Crystals of space group P4/mmm: elastic constant C12 and elastic constant C33

Below are 15 crystals of space group P4/mmm with their elastic constant C12 and elastic constant C33. The values come from PBE calculations run in GPAW 26.7.0.

```
crystal     C12 (GPa)  C33 (GPa)
CsSnBr2Cl           7       47.7
ZrTiN2            185      559.2
Sn2TeS             47      117.5
CuSn               61       78.8
Sc2PBrCl2          23      176.3
InCu               78       85.8
MnAl               48      149.3
Mn3Zn2Al           38      135.8
Sc3InN4            74      322.1
HfAl               74      158.0
Mg2CdSbCl3         19       92.4
SrTi2SnO6         109      300.8
TaW2Mo            206      451.7
ZrHfC2            136      490.4
Sc2PCl3            26      187.6
```

Where the elastic constant C33 is higher, the elastic constant C12 is mostly higher too. Compare Sc2PCl3 with InCu. With 187.6 GPa against 85.8 GPa, Sc2PCl3 has the higher elastic constant C33. Its elastic constant C12, however, is lower, at 26 GPa against 78 GPa. Likewise, Sc2PBrCl2 has a higher elastic constant C33 than CuSn (176.3 GPa against 78.8 GPa), while its elastic constant C12 is lower (23 GPa against 61 GPa). ZrTiN2 has the highest elastic constant C33 in the table, 559.2 GPa. The lowest elastic constant C33 belongs to CsSnBr2Cl, at 47.7 GPa.